# Table of band gap, mean nearest-neighbour distance and density for a set of crystals of four elements

For this screening we calculated the band gap, mean nearest-neighbour distance and density of 18 crystals of four elements using r2SCAN as implemented in VASP, and the results are collected in the table.

```
crystal,structure,band gap (eV),mean nearest-neighbour distance (Å),density (g/cm³)
Sc2AlInN4,P3m1,2.1,2.03,4.4
SiGe2SnO8,P-1,2.6,1.84,6.1
Zn2SiGeP4,Pc,1.3,2.28,3.8
Li2Ga2TeS3,C2,3.0,2.37,3.5
SiGeS3O,P1,3.2,1.91,2.8
NaZr2AlO6,Pmm2,2.9,1.99,4.1
Ti3NbSi4Ge4,C2,0.0,2.55,5.9
LiHf2AlO6,P4/mmm,0.4,2.14,6.3
ZrNbPb2O6,Fm-3m,0.0,2.20,8.3
Al4SbAsP2,Pmm2,0.8,2.44,3.3
Ca3Sc2HfO9,P-3m1,0.0,2.15,4.3
Ti3TaNbRu5,Pm,0.0,2.67,10.2
TaNb2AsO10,Amm2,3.4,1.81,4.5
TiSiSn2O8,P3m1,3.7,1.74,2.5
Cd4GeSn3As8,C2,0.0,2.57,5.5
Ta4NbMoC6,Cm,0.0,2.20,12.3
SrAg2BiP,I4mm,0.0,2.82,7.4
Ga2Cu2Te3S,Pc,0.4,2.44,5.7
```

As a rule, though not without exceptions, a crystal with a higher density in this table has a smaller band gap. An exception to this trend shows up with SiGe2SnO8 and Ca3Sc2HfO9. Although SiGe2SnO8 has the higher density of the two (6.1 g/cm³ against 4.3 g/cm³), its band gap is larger, at 2.6 eV against 0.0 eV. For the 3 entries that contain tantalum, the mean density comes to 9.0 g/cm³, while the remaining crystals average 4.9 g/cm³. Whether all of these crystals can be made is not something calculations of this kind can answer. Some exist only on paper.